## Calculated density, formation energy, band gap and volume per atom of crystals of space group C2/c

The table below lists the density, formation energy, band gap and volume per atom of 7 crystals of space group C2/c, as calculated with r2SCAN+rVV10 in the unnamed plane-wave code. It should be borne in mind that calculations of this kind do not show whether all of these crystals can be made. Some of them exist only on paper.

| crystal | density (g/cm³) | formation energy (eV/atom) | band gap (eV) | volume per atom (Å³) |
|---|---|---|---|---|
| CaMgSi2O6 | 3.31 | -3.247 | 5.96 | 10.87 |
| CaZnSi2O6 | 3.90 | -2.926 | 4.95 | 10.97 |
| CaCdSi2O6 | 4.20 | -2.847 | 4.27 | 12.03 |
| Li2TaNbO6 | 5.43 | -2.835 | 4.15 | 11.73 |
| ZnWO4 | 7.36 | -2.117 | 3.53 | 11.77 |
| ZnMoO4 | 5.34 | -1.979 | 2.96 | 11.68 |
| SbO2 | 6.72 | -1.570 | 2.88 | 12.66 |

Of the crystals in the table, SbO2 has the largest volume per atom, at 12.66 Å³, and CaMgSi2O6 the smallest, at 10.87 Å³. A general tendency may be observed here: the larger the volume per atom, the higher, as a rule, the density. One exception is CaCdSi2O6. Its volume per atom of 12.03 Å³ exceeds the 11.73 Å³ of Li2TaNbO6, while its density, at 4.20 g/cm³, is lower than that of Li2TaNbO6, at 5.43 g/cm³. The relation needed here is simple. Density is the mean atomic mass divided by the volume per atom, and when these are in u and Å³ respectively, the factor 1.6605 gives the density in g/cm³. The mean volume per atom is 11.29 Å³ among the 3 crystals that contain calcium and 11.96 Å³ among the rest. With volumes per atom of 11.73 Å³ and 11.77 Å³, Li2TaNbO6 and ZnWO4 are almost alike in this respect, yet the density is 5.43 g/cm³ for the one and 7.36 g/cm³ for the other.